Calculations with PET-OMAD-S in UPET 0.3.1 were carried out for 13 crystals of space group C2, and the resulting longitudinal speed of sound and Young's modulus are tabulated below.

| crystal | longitudinal speed of sound (km/s) | Young's modulus (GPa) |
|---|---|---|
| Cd2SiGeAs2P2 | 4.770 | 82.55 |
| Al2Ag2SeS3 | 4.596 | 49.23 |
| Li2Al2Te3Se | 3.494 | 34.70 |
| Ta2Zn3CdN6 | 3.855 | 70.44 |
| Zn2Si2AsP3 | 6.306 | 125.33 |
| AlGa3Ag4S8 | 4.575 | 55.32 |
| Zn4SiSn3P8 | 5.389 | 100.01 |
| Nb3AsP2 | 6.327 | 222.89 |
| Cu2NCl | 4.485 | 30.99 |
| Ta3Nb3P4N2 | 6.193 | 285.50 |
| Li2In2Te3S | 3.082 | 31.48 |
| Na3LiH8N4 | 3.975 | 14.89 |
| Al2GaInB2Sb6 | 4.290 | 74.13 |

Crystals with a higher longitudinal speed of sound tend to have a higher Young's modulus as well. Al2Ag2SeS3 does not follow this tendency. Compared with Al2GaInB2Sb6, it has the higher longitudinal speed of sound (4.596 km/s against 4.290 km/s), but the lower Young's modulus (49.23 GPa against 74.13 GPa). Cu2NCl and Ta2Zn3CdN6 also run counter to the tendency, since for Cu2NCl a higher longitudinal speed of sound (4.485 km/s vs. 3.855 km/s for Ta2Zn3CdN6) is accompanied by a lower Young's modulus (30.99 GPa vs. 70.44 GPa for Ta2Zn3CdN6). Among the crystals listed, the Young's modulus is highest for Ta3Nb3P4N2 at 285.50 GPa and lowest for Na3LiH8N4 at 14.89 GPa. The longitudinal speed of sound of Zn2Si2AsP3 (6.306 km/s) is close to that of Ta3Nb3P4N2 (6.193 km/s), while the Young's modulus differs markedly: 125.33 GPa against 285.50 GPa.